# Volume per atom, density, band gap and density of states near the Fermi level computed for a set of crystals that contain scandium

What follows are 14 crystals that contain scandium with their volume per atom, density, band gap and density of states near the Fermi level. Every value comes from our own MS2 calculations in VASP.

```
crystal  structure  volume per atom (Å³)  density (g/cm³)  band gap (eV)  DOS within 0.2 eV of the Fermi level (states/eV per atom)
ScHf2Nb       Pmm2                21.089            9.741          0.000                                                       0.86
ScH2      fluorite                 9.006            2.887          0.000                                                       0.22
Sc3PbC       Pm-3m                18.878            6.229          0.000                                                       0.51
ScPt2Sn    Heusler                17.423           13.196          0.000                                                       0.49
ScInPt2    Heusler                17.313           13.187          0.000                                                       0.43
Sc3SnC       Pm-3m                18.572            4.749          0.000                                                       0.49
Sc3InB       Pm-3m                20.555            4.209          0.000                                                       0.87
Sc3TlB       Pm-3m                20.509            5.669          0.000                                                       0.79
ScHf          Cmmm                22.684            8.179          0.000                                                       1.87
Sc3AlC       Pm-3m                18.376            3.142          0.000                                                       0.14
Sc3PbB       Pm-3m                20.510            5.714          0.000                                                       0.23
ScAs     rock salt                20.442            4.869          0.000                                                       0.12
Y3ScO        Pm-3m                22.977            4.736          0.000                                                       1.29
ScAl     CsCl type                18.833            3.171          0.000                                                       0.35
```

On the whole, the volume per atom goes up as the density of states near the Fermi level goes up. Expect some exceptions. For ScPt2Sn and ScAs the rule breaks down. The density of states near the Fermi level is 0.49 states/eV per atom for ScPt2Sn and 0.12 states/eV per atom for ScAs, while the volume per atom is 17.423 Å³ for ScPt2Sn and 20.442 Å³ for ScAs, so the volume per atom of ScPt2Sn is smaller. The largest volume per atom belongs to Y3ScO, with 22.977 Å³, and the smallest volume per atom to ScH2, with 9.006 Å³.